The table lists electron affinity, ionisation energy and minimum direct gap for 6 films that contain fluorine, calculated with rSCAN in VASP 6.6.1. Geometries come from an earlier relaxation with PBEsol.

| crystal | crystal structure | film | electron affinity (eV) | ionisation energy (eV) | minimum direct gap (eV) |
|---|---|---|---|---|---|
| CaHgF4(010) | Cmmm | 11.1 Å | 5.1 | 7.482 | 2.356 |
| Li2PtF6(001) | P4_2/mnm | 13.7 Å | 4.7 | 7.525 | 2.844 |
| Sc3C2F(11-20) | P-3m1 | 9.9 Å | 2.8 | 3.457 | 0.737 |
| SnF2(001) | P4_12_12 | 12.4 Å | 2.2 | 5.977 | 4.357 |
| YF3(10-10) | P-3m1 | 17.0 Å | 1.5 | 9.494 | 8.024 |
| LiF(001) | rock salt | 22.0 Å | 0.4 | 8.174 | 7.843 |

Of all entries, YF3(10-10) has the highest ionisation energy at 9.494 eV, while Sc3C2F(11-20) has the lowest at 3.457 eV. Crystals with a higher ionisation energy mostly have a larger minimum direct gap. Not every pair follows this. For CaHgF4(010) the ionisation energy is 7.482 eV, for SnF2(001) it is 5.977 eV, yet the minimum direct gap of CaHgF4(010), at 2.356 eV, is smaller than the 4.357 eV of SnF2(001).